# Table of crystals that contain silicon with their mean nearest-neighbour distance, density, maximum zone-centre phonon frequency without LO shift and minimum optical phonon frequency

The table lists the mean nearest-neighbour distance, density, maximum zone-centre phonon frequency without LO shift and minimum optical phonon frequency of 10 crystals that contain silicon, calculated with PET-OMat-S+D3(BJ) in UPET 0.3.1.

| crystal | structure | mean nearest-neighbour distance (Å) | density (g/cm³) | max. phonon at Γ, no LO shift (cm⁻¹) | min. optical phonon at Γ (cm⁻¹) |
|---|---|---|---|---|---|
| In2Si2O7 | C2/m | 1.7270 | 4.92 | 1129.17 | 103.3 |
| Y2Si2O7 | C2/m | 1.7484 | 3.99 | 1065.28 | 110.0 |
| Mg2SiO4 | P-3m1 | 1.7759 | 3.19 | 963.74 | 137.8 |
| Zr3Si3N8 | R3 | 1.8060 | 4.76 | 902.53 | 105.4 |
| TiSiO4 | Cmmm | 1.8280 | 4.21 | 851.15 | 112.3 |
| SiGe5N8 | R-3m | 1.9090 | 6.15 | 836.32 | 150.4 |
| HfPtSi | Pnma | 2.5407 | 14.15 | 400.73 | 84.9 |
| Ga2SiTe | P3m1 | 2.4820 | 4.80 | 370.45 | 46.6 |
| SiGeSn2 | R3m | 2.6169 | 5.01 | 332.22 | 40.9 |
| Cs3La3Si2Br4 | Cc | 3.1153 | 4.14 | 296.27 | 22.5 |

The mean nearest-neighbour distance and the maximum zone-centre phonon frequency without LO shift tend to move in opposite directions: a larger mean nearest-neighbour distance usually comes with a lower maximum zone-centre phonon frequency without LO shift. The tendency does not hold for HfPtSi and Ga2SiTe. Although HfPtSi has a larger mean nearest-neighbour distance (2.5407 Å against 2.4820 Å), its maximum zone-centre phonon frequency without LO shift is higher than that of Ga2SiTe (400.73 cm⁻¹ against 370.45 cm⁻¹). Of all entries, Cs3La3Si2Br4 has the largest mean nearest-neighbour distance, at 3.1153 Å, and In2Si2O7 the smallest mean nearest-neighbour distance, at 1.7270 Å.